**Minimum direct gap, electron affinity and ionisation energy of films that contain gallium from calculation**

Here I collect 11 films that contain gallium and give their minimum direct gap, electron affinity and ionisation energy, each calculated with PBE+D3(BJ) using GPAW 26.7.0. For the structures themselves I relied on a prior relaxation with PBEsol.

```
crystal          crystal structure    film  minimum direct gap (eV)  electron affinity (eV)  ionisation energy (eV)
Al3GaO6(11-20)                 R-3   9.7 Å                      3.1                     4.3                     7.4
AlGa2N3(010)                  Imm2   9.5 Å                      2.3                     3.7                     5.9
Li3AlGa2O6(010)               C2/m   8.6 Å                      2.7                     3.0                     5.7
Ga2AsP(010)                     Cm   5.9 Å                      1.4                     4.5                     5.5
AlGaInP3(010)                 Imm2   7.9 Å                      1.6                     4.2                     5.4
GaCuSe2(110)                 I-42d   5.9 Å                      0.9                     4.7                     5.3
GaP(10-10)                wurtzite   6.6 Å                      1.7                     3.7                     5.3
GaAgTeSe(11-20)               P3m1   9.6 Å                      0.9                     4.4                     5.2
GaIn2P3(100)                 I-4m2   6.1 Å                      0.9                     4.7                     5.2
GaAlAs2(11-20)                 R3m  14.0 Å                      1.2                     4.3                     5.1
AlGaSbP(11-20)                P3m1   8.2 Å                      1.3                     3.8                     5.1
```

The mean minimum direct gap is 2.0 eV for the 6 crystals that contain aluminium and 1.2 eV for all other crystals here. On the whole, the minimum direct gap is larger where the ionisation energy is higher, though not in every case. Compare GaCuSe2(110) with AlGaSbP(11-20). Although GaCuSe2(110) has the higher ionisation energy, 5.3 eV against 5.1 eV, its minimum direct gap of 0.9 eV is smaller than that of AlGaSbP(11-20), 1.3 eV.